Crystals of two elements: elastic constant C12, Poisson's ratio, density and Debye temperature

We ran optB88-vdW calculations in CP2K on 7 crystals of two elements, and the table shows the resulting elastic constant C12, Poisson's ratio, density and Debye temperature.

| crystal | structure | C12 (GPa) | Poisson's ratio | density (g/cm³) | elastic Debye temperature (K) |
|---|---|---|---|---|---|
| Zr2Pd | I4/mmm | 94 | 0.3350 | 7.88 | 300.52 |
| AlP | zinc blende | 59 | 0.2456 | 2.31 | 561.16 |
| LaH2 | fluorite | 56 | 0.2873 | 5.19 | 348.27 |
| CoSi2 | fluorite | 137 | 0.3382 | 4.92 | 494.39 |
| LuS | rock salt | 26 | 0.3144 | 8.93 | 287.80 |
| YPb3 | Cu3Au type | 45 | 0.4292 | 9.79 | 90.60 |
| AlAs | zinc blende | 48 | 0.2423 | 3.60 | 392.63 |

Looking at the Poisson's ratio, the values span from 0.2423 for AlAs to 0.4292 for YPb3. The density and the Poisson's ratio broadly move together here, with a higher density typically paired with a higher Poisson's ratio. One exception to this is LuS, which has a higher density than CoSi2 (8.93 g/cm³ against 4.92 g/cm³), yet its Poisson's ratio of 0.3144 is lower than the 0.3382 of CoSi2.